The table below lists the mean nearest-neighbour distance and surface energy of 9 films with (100) faces, calculated with PBE in GPAW.

```
crystal         crystal structure    film  mean nearest-neighbour distance (Å)  surface energy (J/m²)
Cs2CdCl4(100)              I4/mmm  10.8 Å                                 2.87                  0.131
TiAg(100)                  P4/nmm   8.7 Å                                 2.78                  1.588
NbV(100)                     Cmmm   9.6 Å                                 2.60                  2.251
Ti2AlAs(100)                 Imm2   6.9 Å                                 2.56                  1.428
Ni2WMo2(100)                 C2/m  11.9 Å                                 2.56                  2.752
NiPtGe(100)                 I-4m2   3.9 Å                                 2.38                  1.294
VCo2NiSi2(100)             Pmn2_1   3.6 Å                                 2.21                  2.173
Si2GeC(100)                Pmn2_1   3.4 Å                                 1.94                  0.798
KAlF4(100)                  I-4m2   7.3 Å                                 1.88                  0.151
```

The surface energy ranges from 0.131 J/m² for Cs2CdCl4(100) to 2.752 J/m² for Ni2WMo2(100). Knowledge of the mean nearest-neighbour distance of a crystal in this table gives little indication of its surface energy. Separating out the 3 crystals that contain nickel gives a mean surface energy of 2.073 J/m² for this subset and 1.058 J/m² for the others.